The table below lists the maximum zone-centre phonon frequency without LO shift, refractive index and lattice parameter a of 10 crystals with the cubic perovskite structure. All values were calculated with LDA in Quantum ESPRESSO 7.5.

| crystal | max. phonon at Γ, no LO shift (cm⁻¹) | long-wavelength refractive index | a (Å) |
|---|---|---|---|
| CsSrH3 | 1130.30 | 1.90 | 4.721 |
| BaZrO3 | 523.61 | 2.22 | 4.154 |
| BaSnO3 | 638.06 | 2.20 | 4.091 |
| HfPbO3 | 604.30 | 2.58 | 4.084 |
| SrHfO3 | 623.98 | 2.09 | 4.070 |
| CsTaO3 | 430.47 | 2.52 | 4.062 |
| RbTaO3 | 510.26 | 2.40 | 3.994 |
| KTaO3 | 564.44 | 2.34 | 3.955 |
| BaTiO3 | 480.91 | 2.60 | 3.937 |
| SrTiO3 | 560.33 | 2.51 | 3.851 |

There is a general tendency for a higher refractive index to go with a lower maximum zone-centre phonon frequency without LO shift. Do not expect it to hold for every pair. The trend does not hold for HfPbO3 compared with BaZrO3. Although HfPbO3 has the higher refractive index, 2.58 against 2.22, its maximum zone-centre phonon frequency without LO shift of 604.30 cm⁻¹ is higher than the 523.61 cm⁻¹ of BaZrO3.